Density of states near the Fermi level, change in volume per atom and substitution energy of point defects in crystals that contain ruthenium

Calculated values of density of states near the Fermi level, change in volume per atom and substitution energy for 11 point defects in crystals that contain ruthenium follow. All runs used PBEsol in the unnamed code.

```
crystal,crystal structure,defect,DOS within 0.4 eV of the Fermi level (states/eV per atom),change in volume (%),substitution energy (eV)
RuO2,P4_2/mnm,"Br-doped, cell of 24 atoms",0.648,5.47,3.8
YAlRu3Si,P-6m2,"Ti-doped, cell of 36 atoms",0.906,-1.00,2.0
RuWO4,P-42_1m,"N-doped, cell of 24 atoms",0.277,0.05,1.9
Ti2Al2RhIrRu2,I4mm,"Ni-doped, cell of 32 atoms",0.344,-0.53,1.1
VRu,CsCl type,"Mo-doped, cell of 32 atoms",1.329,0.94,0.9
CoNi4Ru3,P2/m,"Cu-doped, cell of 32 atoms",1.387,0.31,0.4
Ru6WMo,P-6m2,"Fe-doped, cell of 24 atoms",0.971,-0.77,0.2
NbAlRu2,Heusler,"Si-doped, cell of 32 atoms",0.248,-0.53,0.2
Pt3Ru2,R-3m,"Pd-doped, cell of 35 atoms",1.059,-0.14,-0.1
Ga4Ru3,C2/m,"Al-doped, −0.5% biaxial strain in the (100) plane, cell of 35 atoms",0.715,-0.03,-0.2
Ru,hcp,"Ir-doped, cell of 36 atoms",0.769,0.14,-0.2
```

No clear trend links density of states near the Fermi level and change in volume per atom across these crystals. Cu-doped CoNi4Ru3 has the highest density of states near the Fermi level in the table (1.387 states/eV per atom), and Si-doped NbAlRu2 has the lowest (0.248 states/eV per atom). Mean density of states near the Fermi level: 0.499 states/eV per atom for the 3 crystals that contain aluminium, 0.894 states/eV per atom for the rest.